**Formation energy and lattice parameter a of crystals of space group Fd-3m that contain carbon**

The table lists the formation energy and lattice parameter a of 8 crystals of space group Fd-3m that contain carbon, calculated with PBE in VASP 6.6.1. Unlike the other columns, the mean atomic mass follows directly from the formula.

| crystal | formation energy (eV/atom) | mean atomic mass (u) | a (Å) |
|---|---|---|---|
| ZrTaC2 | −0.83 | 74.0 | 9.17 |
| Hf4Co2C | −0.50 | 120.5 | 12.10 |
| Cr3Co3C | 0.08 | 49.3 | 10.50 |
| Fe2Mo4C | −0.04 | 72.5 | 11.32 |
| V3Cu3C | −0.12 | 50.8 | 11.00 |
| Ta3Fe2NiC | −0.31 | 103.6 | 11.33 |
| Nb4Co2C | −0.28 | 71.6 | 11.71 |
| Hf3Al2FeC | −0.59 | 93.9 | 12.00 |

Crystals with a higher formation energy mostly have a lower mean atomic mass. Hf4Co2C and ZrTaC2 go against this tendency: Hf4Co2C has the higher formation energy (−0.50 eV/atom against −0.83 eV/atom), yet its mean atomic mass is higher (120.5 u against 74.0 u). Of all entries, Cr3Co3C reaches the highest formation energy (0.08 eV/atom), while ZrTaC2 stays at the lowest (−0.83 eV/atom).